## Comparing films with (0001) faces that contain cobalt by density of states near the Fermi level, work function and maximum atomic spin moment

None of the numbers below were measured. The density of states near the Fermi level, work function and maximum atomic spin moment of these 6 films with (0001) faces that contain cobalt were calculated with PBEsol in GPAW.

```
crystal       crystal structure                     film  DOS within 0.2 eV of the Fermi level (states/eV per atom)  work function (eV)  max. spin moment of an atom (μB)
Co3Ni2(0001)                  –  10 Å, Ni at the surface                                                        1.2               5.123                               1.7
Co3Pd2(0001)                  –  10 Å, Pd at the surface                                                        1.1               5.136                               1.8
Co3Cu2(0001)                  –  10 Å, Cu at the surface                                                        0.8               5.093                               1.6
Co3Si(0001)            P6_3/mmc                    7.9 Å                                                        1.4               5.026                               1.3
CoIr(0001)                    –   8 Å, Ir at the surface                                                        1.1               5.512                               1.7
FeCo(0001)                    –   8 Å, Fe at the surface                                                        1.2               5.154                               2.3
```

CoIr(0001) has the largest work function in the table, at 5.512 eV, and Co3Si(0001) the smallest, at 5.026 eV. Here work function and maximum atomic spin moment go hand in hand. Where the work function is larger, the maximum atomic spin moment is usually larger too. The trend does not hold for CoIr(0001) and Co3Pd2(0001). With 5.512 eV against 5.136 eV, CoIr(0001) is the one whose work function is larger, but its maximum atomic spin moment is smaller (1.7 μB against 1.8 μB). With 5.136 eV and 5.154 eV, Co3Pd2(0001) and FeCo(0001) are almost twins in work function. Their maximum atomic spin moment is another matter: 1.8 μB for Co3Pd2(0001), 2.3 μB for FeCo(0001).